Minimum direct gap and ionisation energy for a set of films that contain phosphorus

Each row is one of 12 films that contain phosphorus. The columns give the minimum direct gap and ionisation energy. These were calculated in VASP 6.6.1 with PBE.

| crystal | crystal structure | film | minimum direct gap (eV) | ionisation energy (eV) |
|---|---|---|---|---|
| K3P(0001) | P6_3/mmc | 10.1 Å | 0.349 | 2.101 |
| GaInSbP(11-20) | P3m1 | 8.5 Å | 0.926 | 4.836 |
| Al4AsP3(010) | Cm | 3.9 Å | 2.276 | 5.928 |
| BP(110) | zinc blende | 8.0 Å | 1.162 | 5.679 |
| Al3AsP2(100) | Pmn2_1 | 3.9 Å | 2.311 | 5.906 |
| Al3PN2(100) | Imm2 | 10.0 Å | 1.791 | 5.428 |
| Ga3SbAsP(010) | Cm | 6.2 Å | 0.731 | 4.964 |
| Al2SbP(010) | Cm | 10.4 Å | 0.895 | 5.199 |
| Na3P(0001) | P6_3/mmc | 17.7 Å | 0.447 | 2.669 |
| HgSnPN(11-20) | P3m1 | 7.9 Å | 0.770 | 5.169 |
| InP(110) | – | 8 Å, P at the surface | 1.218 | 5.237 |
| BaCuP(11-20) | P6_3/mmc | 8.5 Å | 0.491 | 2.878 |

The minimum direct gap ranges from 0.349 eV for K3P(0001) to 2.311 eV for Al3AsP2(100). Crystals with a higher ionisation energy mostly have a larger minimum direct gap. The tendency does not hold for HgSnPN(11-20) and GaInSbP(11-20). The ionisation energy of HgSnPN(11-20) is higher (5.169 eV, against 4.836 eV for GaInSbP(11-20)). Its minimum direct gap is smaller (0.770 eV, against 0.926 eV). Mean minimum direct gap of the 4 crystals that contain aluminium: 1.818 eV. Mean minimum direct gap of the others: 0.762 eV.